### Calculated lattice parameter c and density of states near the Fermi level of crystals of space group C2 that contain tin

The table that follows gathers 9 crystals of space group C2 that contain tin together with their lattice parameter c and density of states near the Fermi level. The values are not measured but calculated, with PBEsol as implemented in VASP.

| crystal | c (Å) | DOS within 0.2 eV of the Fermi level (states/eV per atom) |
|---|---|---|
| Au5Sn | 5.6438 | 0.279 |
| In2AgAuSn6 | 6.3200 | 0.404 |
| Cu5Sn | 5.0582 | 0.286 |
| In5Sn | 6.4081 | 0.473 |
| In4AgAuSn4 | 6.3627 | 0.435 |
| AgAuSn3 | 6.3092 | 0.375 |
| LiAg3Sn2H4 | 5.6040 | 0.211 |
| Ag5Sn | 5.6096 | 0.273 |
| InAu4Sn | 6.4562 | 0.308 |

I find that lattice parameter c and density of states near the Fermi level tend to rise together: where the lattice parameter c is larger, the density of states near the Fermi level is usually higher as well. I note an exception in Ag5Sn and Cu5Sn. Although Ag5Sn has a larger lattice parameter c (5.6096 Å) than Cu5Sn (5.0582 Å), its density of states near the Fermi level of 0.273 states/eV per atom is lower than the 0.286 states/eV per atom found for Cu5Sn. Among the crystals that contain indium, of which there are 4, the density of states near the Fermi level averages 0.405 states/eV per atom, while among the rest it averages 0.285 states/eV per atom.